I calculated the effective hole mass and volume per atom of 10 crystals of four elements with PBE in VASP and list the results in the table below.

| crystal | hole mass (mₑ) | volume per atom (Å³) |
|---|---|---|
| NaLuSeS (I4_1md) | 0.53 | 23.088 |
| La2AlBiO6 (R-3) | 2.02 | 14.150 |
| Na2MnZnAs2 (P-4m2) | 0.30 | 20.559 |
| ScInCu2O4 (P-31m) | 2.54 | 13.727 |
| MgZn6CdO8 (Cm) | 0.48 | 12.897 |
| Cs3K3Br2O2 (Fmmm) | 0.89 | 35.208 |
| Hf2Sn2S5O3 (Cm) | 0.93 | 19.806 |
| MgZnGe2O4 (Pm) | 1.59 | 16.423 |
| TaSi2BiO8 (I-4m2) | 0.59 | 11.828 |
| AlGa2P2N (Cm) | 0.50 | 17.290 |

I find the largest volume per atom for Cs3K3Br2O2 and the smallest for TaSi2BiO8, at 35.208 Å³ and 11.828 Å³ respectively. No consistent trend links the effective hole mass to the volume per atom among these crystals.